For this exercise I calculated the density of states near the Fermi level and Fermi velocity of 9 crystals of two elements with PBE+D3(BJ), running VASP 6.6.1, and collected the results in the table below. The crystal structures come from an earlier relaxation with PBEsol. The mean atomic mass in the table is not a result of the calculations. It follows from the formula alone.

```
crystal  structure  mean atomic mass (u)  DOS within 0.2 eV of the Fermi level (states/eV per atom)  mean Fermi velocity (×10⁵ m/s)
ZnCu     CsCl type                 64.46                                                       0.24                           13.61
LiZn     CsCl type                 36.16                                                       0.30                           10.51
MgBi       WC type                116.64                                                       0.52                           10.17
Hg3Sb         Pmmm                180.88                                                       0.43                            9.11
NaTl         Fd-3m                113.69                                                       0.33                            7.10
LaCu2       P6/mmm                 88.67                                                       0.62                            5.37
LaZn2       P6/mmm                 89.89                                                       0.83                            4.01
CuO       P4_2/mmc                 39.77                                                       0.56                            2.94
SrLa       WC type                113.27                                                       1.71                            2.13
```

- I see a tendency for density of states near the Fermi level and Fermi velocity to move in opposite directions, with some exceptions.
- Compare MgBi with NaTl: with density of states near the Fermi level values of 0.52 states/eV per atom and 0.33 states/eV per atom, the density of states near the Fermi level of MgBi is higher. Its Fermi velocity, however, is higher, at 10.17 ×10⁵ m/s against 7.10 ×10⁵ m/s.
- Of all entries, SrLa has the highest density of states near the Fermi level, at 1.71 states/eV per atom, and ZnCu the lowest, at 0.24 states/eV per atom.
- The 3 crystals that contain lanthanum have a mean density of states near the Fermi level of 1.05 states/eV per atom. For the others the mean is 0.40 states/eV per atom.